Results for crystals of space group Fm-3m: volume per atom and degree of spin polarisation near the Fermi level

Using VASP 6.6.1 at the r2SCAN level, the volume per atom and degree of spin polarisation near the Fermi level were computed for 11 crystals of space group Fm-3m, and the table below reports them.

| crystal | volume per atom (Å³) | degree of spin polarisation (%) |
|---|---|---|
| Cs2MoBr6 | 35.091 | 100 |
| Mg2FeBr6 | 26.965 | 80 |
| NaMoF6 | 17.688 | 100 |
| FeAu7 | 17.122 | 65 |
| Ba2WMoO6 | 13.548 | 92 |
| Ba2NbRuO6 | 13.461 | 100 |
| Sr2FeBiO6 | 13.380 | 47 |
| NbFe3 | 13.033 | 20 |
| Sr2CrSnO6 | 12.318 | 100 |
| Ni3Pd | 11.861 | 72 |
| Sr2CrGeO6 | 11.173 | 100 |

Sorting the table by degree of spin polarisation near the Fermi level does not bring the volume per atom into any recognisable order. Looking at the volume per atom column, Cs2MoBr6 stands at the top with 35.091 Å³, whereas Sr2CrGeO6, at 11.173 Å³, has the smallest volume per atom of the table. A mean volume per atom of 12.776 Å³ is found for the 5 crystals that contain oxygen, and one of 20.293 Å³ for the remaining crystals.